## Calculated maximum zone-centre phonon frequency without LO shift, lattice parameter a and density of crystals of space group P3m1

In the table that follows, 9 crystals of space group P3m1 are listed together with their maximum zone-centre phonon frequency without LO shift, lattice parameter a and density, as calculated with Stillinger-Weber in LAMMPS. Whether each of these crystals can actually be made is not established by such calculations. Some are known only as computed structures.

```
crystal    max. phonon at Γ, no LO shift (cm⁻¹)  a (Å)  density (g/cm³)
Cd3Te2Se                                  237.3   4.47            5.845
Zn3Te2Se                                  314.6   4.20            5.552
ZnCdHgS3                                  444.1   4.04            5.687
ZnCd3S4                                   441.7   4.06            4.703
ZnCdTeSe                                  301.3   4.28            5.732
ZnCdHgTe3                                 263.6   4.48            6.614
CdHg2S3                                   368.2   4.14            6.741
ZnCdHgSe3                                 313.6   4.19            6.542
CdHg3S4                                   367.8   4.14            6.979
```

A tendency is seen for the lattice parameter a to decrease as the maximum zone-centre phonon frequency without LO shift increases: crystals with a higher maximum zone-centre phonon frequency without LO shift mostly show a smaller lattice parameter a. Comparison of Zn3Te2Se with ZnCdHgSe3 shows a departure from this pattern. The maximum zone-centre phonon frequency without LO shift of Zn3Te2Se is higher (314.6 cm⁻¹ compared with 313.6 cm⁻¹), whereas its lattice parameter a is larger (4.20 Å compared with 4.19 Å). Averaged over the 4 crystals that contain sulfur, the maximum zone-centre phonon frequency without LO shift amounts to 405.4 cm⁻¹. For the rest of the table the corresponding mean is 286.1 cm⁻¹.